Calculated band gaps of crystals that contain tungsten

For 9 crystals that contain tungsten we ran GLLB-SC calculations in GPAW. The table shows the resulting band gaps. All structures used here were first relaxed with rev-vdW-DF2. The mean atomic mass in the table is not a calculated result. It follows directly from the formula.

| crystal | band gap (eV) | mean atomic mass (u) |
|---|---|---|
| WMo3Te5S3 (Pm) | 1.15 | 100.49 |
| W4Te7S (Pm) | 1.02 | 138.38 |
| W2SeS3 (Pm) | 1.53 | 90.47 |
| W3MoTe8 (P-6m2) | 1.09 | 139.02 |
| WMo3S8 (Pmm2) | 1.39 | 60.68 |
| W2Mo2TeSe7 (Pm) | 1.37 | 103.33 |
| W3MoS8 (Pmm2) | 1.41 | 75.33 |
| W3MoTe3S5 (Pm) | 1.20 | 99.21 |
| WTeS (P-3m1) | 0.56 | 114.50 |

The largest band gap in the table belongs to W2SeS3 (1.53 eV). The smallest band gap belongs to WTeS (0.56 eV). Crystals with a larger band gap tend to have a lower mean atomic mass, though not in every case. Not every pair follows this. For W2SeS3 the band gap is 1.53 eV and the mean atomic mass is 90.47 u. For WMo3S8 they are 1.39 eV and 60.68 u. So the larger band gap here comes with the higher mean atomic mass. The 6 crystals that contain tellurium have a mean band gap of 1.06 eV. For the others the mean is 1.44 eV. Compare WMo3S8 and W2Mo2TeSe7. Their band gap is close (1.39 eV versus 1.37 eV), while their mean atomic mass is not (60.68 u versus 103.33 u). Whether all of these crystals can be made is not something these calculations answer. Some of them exist only on paper so far.